Calculated lattice parameter a and minimum direct gap for crystals of space group Fm-3m that contain oxygen

All values in the table come from HSE06 calculations in VASP, and they cover the lattice parameter a and minimum direct gap of 16 crystals of space group Fm-3m that contain oxygen.

```
crystal	a (Å)	minimum direct gap (eV)
Mg2NbAlO6	7.5381	3.157
CaGe2PbO6	7.5731	2.240
Sr2TaAlO6	7.7845	5.212
Ba2TaAlO6	7.9555	5.192
Ca2ScTaO6	8.0115	4.761
Ba2ZrGeO6	8.0651	5.745
Ba2BiPO6	8.1269	4.529
Ba2HfTiO6	8.1277	3.997
ScTaPb2O6	8.1304	3.668
Ba2ScTaO6	8.2272	4.675
Ba2TaAsO6	8.2704	3.338
Ba2BiAsO6	8.3165	3.959
Ba2ZrHfO6	8.3501	4.917
Ca6GeO8	9.4182	4.367
Sr6GeO8	10.0188	3.333
Ba6GeO8	10.6246	2.169
```

For these crystals, the lattice parameter a does not follow the minimum direct gap in any obvious way. Down the group, the lattice parameter a increases step by step: Ca6GeO8 9.4182 Å, Sr6GeO8 10.0188 Å, Ba6GeO8 10.6246 Å. In terms of lattice parameter a, the range runs from 7.5381 Å for Mg2NbAlO6 up to 10.6246 Å for Ba6GeO8. Although Ba2TaAsO6 and Sr6GeO8 are nearly matched in minimum direct gap (3.338 eV and 3.333 eV), their lattice parameter a is quite different, 8.2704 Å for Ba2TaAsO6 and 10.0188 Å for Sr6GeO8.